## Results for films that contain tellurium: minimum direct gap, electron affinity and ionisation energy

Here you will find 11 films that contain tellurium together with their minimum direct gap, electron affinity and ionisation energy. Every value comes from a HISS calculation run in the unnamed plane-wave code. Before these calculations, the crystal structures had been relaxed with HSE06.

| crystal | crystal structure | film | minimum direct gap (eV) | electron affinity (eV) | ionisation energy (eV) |
|---|---|---|---|---|---|
| Ga2GeTe(110) | I-42d | 16.8 Å | 1.50 | 3.814 | 5.133 |
| Sn2Te5(100) | C2/m | 17.5 Å | 1.45 | 3.756 | 5.153 |
| Pb5Te3Se2(11-20) | R-3m | 8.9 Å | 1.66 | 3.609 | 5.219 |
| ZnTe(11-20) | P6_422 | 7.1 Å | 1.55 | 3.869 | 5.420 |
| In2GeTe(110) | I-42d | 4.5 Å | 2.01 | 3.539 | 5.498 |
| Sc2TeS2(010) | Immm | 7.6 Å | 2.48 | 3.698 | 6.097 |
| MgHgTe2(110) | I-42d | 9.1 Å | 2.50 | 3.611 | 6.114 |
| Ga2In2Te5S(010) | Cm | 8.3 Å | 2.35 | 3.847 | 6.192 |
| Ag2GeTeS2(100) | Imm2 | 4.1 Å | 2.68 | 3.521 | 6.204 |
| Mg2CdHgTe4(11-20) | P3m1 | 4.6 Å | 3.26 | 3.031 | 6.295 |
| TeO2(100) | P2_12_12_1 | 6.4 Å | 4.32 | 3.379 | 7.695 |

At the upper end of the electron affinity range is ZnTe(11-20), with 3.869 eV. At the lower end is Mg2CdHgTe4(11-20), with 3.031 eV. On the whole, minimum direct gap and electron affinity move in opposite directions here: a larger minimum direct gap usually comes with a smaller electron affinity. The trend does not hold for ZnTe(11-20) and Sn2Te5(100). ZnTe(11-20) has a larger minimum direct gap than Sn2Te5(100) (1.55 eV and 1.45 eV). Its electron affinity of 3.869 eV is still larger than the 3.756 eV of Sn2Te5(100). A further case is Sc2TeS2(010) compared with Pb5Te3Se2(11-20). Here Sc2TeS2(010) has the larger minimum direct gap, 2.48 eV against 1.66 eV, and still its electron affinity (3.698 eV) is larger than that of Pb5Te3Se2(11-20) (3.609 eV).